Calculations with r2SCAN, carried out in the unnamed plane-wave code, give the lattice parameter a, density of states near the Fermi level and Drude plasma energy of the 9 crystals with the bcc structure listed below.

```json
[
  {"crystal": "Ag", "a (Å)": 3.2654, "DOS within 0.2 eV of the Fermi level (states/eV per atom)": 0.27, "Drude plasma energy (eV)": 9.4},
  {"crystal": "Na", "a (Å)": 4.2229, "DOS within 0.2 eV of the Fermi level (states/eV per atom)": 0.44, "Drude plasma energy (eV)": 6.1},
  {"crystal": "Sn", "a (Å)": 3.7723, "DOS within 0.2 eV of the Fermi level (states/eV per atom)": 0.55, "Drude plasma energy (eV)": 11.7},
  {"crystal": "Mo", "a (Å)": 3.1514, "DOS within 0.2 eV of the Fermi level (states/eV per atom)": 0.56, "Drude plasma energy (eV)": 8.7},
  {"crystal": "Nb", "a (Å)": 3.3020, "DOS within 0.2 eV of the Fermi level (states/eV per atom)": 1.45, "Drude plasma energy (eV)": 9.3},
  {"crystal": "V", "a (Å)": 2.9832, "DOS within 0.2 eV of the Fermi level (states/eV per atom)": 1.66, "Drude plasma energy (eV)": 8.2},
  {"crystal": "Hf", "a (Å)": 3.5392, "DOS within 0.2 eV of the Fermi level (states/eV per atom)": 1.86, "Drude plasma energy (eV)": 6.4},
  {"crystal": "Lu", "a (Å)": 3.8958, "DOS within 0.2 eV of the Fermi level (states/eV per atom)": 2.06, "Drude plasma energy (eV)": 4.4},
  {"crystal": "La", "a (Å)": 4.2431, "DOS within 0.2 eV of the Fermi level (states/eV per atom)": 2.75, "Drude plasma energy (eV)": 5.1}
]
```

- Where the density of states near the Fermi level is higher, the Drude plasma energy is mostly lower.
- Compared with Na, Nb has the higher density of states near the Fermi level (1.45 states/eV per atom against 0.44 states/eV per atom). Even so, its Drude plasma energy is higher: 9.3 eV against 6.1 eV.
- At one end of the range lies Sn, with a Drude plasma energy of 11.7 eV. At the other lies Lu, with 4.4 eV.